Table: band gap and ionisation energy for films with (11-20) faces that contain nitrogen

Below are 12 films with (11-20) faces that contain nitrogen with their band gap and ionisation energy, as calculated in GPAW with HSE06@PBE. All geometries were relaxed with PBEsol beforehand.

| crystal | crystal structure | film | band gap (eV) | ionisation energy (eV) |
|---|---|---|---|---|
| GaAl3N4(11-20) | P3m1 | 6.3 Å | 3.78 | 6.7 |
| BN(11-20) | wurtzite | 6.4 Å | 5.07 | 7.4 |
| InAlN2(11-20) | P3m1 | 5.0 Å | 1.79 | 6.0 |
| AlN(11-20) | P6_3/mmc | 16.5 Å | 3.19 | 5.4 |
| GaN(11-20) | R-3m | 9.4 Å | 1.37 | 4.9 |
| Ga2In2AsP2N(11-20) | – | 8 Å, N at the surface | 1.68 | 5.7 |
| Al2GaN3(11-20) | P3m1 | 6.2 Å | 3.42 | 6.6 |
| MgGeN2(11-20) | R-3m | 8.9 Å | 1.77 | 5.2 |
| AlGa2N3(11-20) | P3m1 | 4.7 Å | 2.57 | 6.3 |
| Al3InN4(11-20) | P3m1 | 6.4 Å | 2.62 | 6.3 |
| GaAlN2(11-20) | – | 8 Å, Ga at the surface | 3.43 | 6.6 |
| Ca2BrN(11-20) | R-3m | 5.5 Å | 1.49 | 3.5 |

There is a rough trend that the band gap is larger where the ionisation energy is higher. InAlN2(11-20) and AlN(11-20) do not follow this. The ionisation energy of InAlN2(11-20) is higher (6.0 eV versus 5.4 eV), but its band gap of 1.79 eV is smaller than the 3.19 eV of AlN(11-20). In terms of band gap, GaN(11-20) sits at the low end with 1.37 eV and BN(11-20) at the high end with 5.07 eV.